Computed mean nearest-neighbour distance and minimum direct gap for crystals of three elements

For 10 crystals of three elements, the mean nearest-neighbour distance and minimum direct gap were calculated with PBEsol using GPAW and are given below.

| crystal | structure | mean nearest-neighbour distance (Å) | minimum direct gap (eV) |
|---|---|---|---|
| TaPO5 | P4/nmm | 1.6262 | 4.1 |
| Sc2Ti2O7 | Fd-3m | 1.9815 | 2.2 |
| Sc2InN3 | C2/m | 2.2306 | 0.8 |
| Y2SO2 | P-3m1 | 2.3636 | 3.2 |
| AlAgSe2 | R-3m | 2.4696 | 1.3 |
| MgHgSe2 | P-4m2 | 2.5941 | 0.6 |
| BaSrO2 | R-3m | 2.6372 | 2.5 |
| NaLi5Sb2 | P3m1 | 2.7626 | 1.4 |
| Na3I2Br | P-3m1 | 3.1015 | 3.3 |
| Cs5Br4Cl | I4/m | 3.5200 | 4.4 |

Across these crystals, the minimum direct gap does not follow the mean nearest-neighbour distance in any evident way. The minimum direct gap spans from 0.6 eV for MgHgSe2 to 4.4 eV for Cs5Br4Cl.